## Mean nearest-neighbour distance, density, band gap and formation energy of crystals of space group Cm that contain hydrogen

The table holds mean nearest-neighbour distance, density, band gap and formation energy for 9 crystals of space group Cm that contain hydrogen. The values come from PBEsol calculations run in VASP 6.6.1.

| crystal | mean nearest-neighbour distance (Å) | density (g/cm³) | band gap (eV) | formation energy (eV/atom) |
|---|---|---|---|---|
| TiMoH | 1.85 | 7.3 | 0.00 | -0.19 |
| TaVH | 1.83 | 11.7 | 0.00 | -0.18 |
| BaSrHN | 2.61 | 4.9 | 1.81 | -0.65 |
| Na3AgH4O4 | 1.43 | 3.3 | 1.02 | -1.13 |
| Li3AuH4O4 | 1.33 | 4.5 | 2.04 | -1.30 |
| CsPTeH2O3 | 1.60 | 3.7 | 2.67 | -1.45 |
| Na3CuH4O4 | 1.41 | 2.7 | 0.00 | -1.13 |
| NaPTeH2O3 | 1.53 | 3.2 | 2.85 | -1.39 |
| VMoH | 1.78 | 8.0 | 0.00 | -0.15 |

Averaged over the 5 crystals that contain oxygen, the band gap is 1.72 eV. For the remaining crystals it is 0.45 eV. Where the formation energy is higher, the band gap is mostly smaller. An exception: BaSrHN, with formation energy -0.65 eV/atom, has a band gap of 1.81 eV, while Na3CuH4O4, with formation energy -1.13 eV/atom, has 0.00 eV. So BaSrHN has the higher formation energy, but its band gap is larger. Measured band gaps are usually larger than those calculated with PBEsol.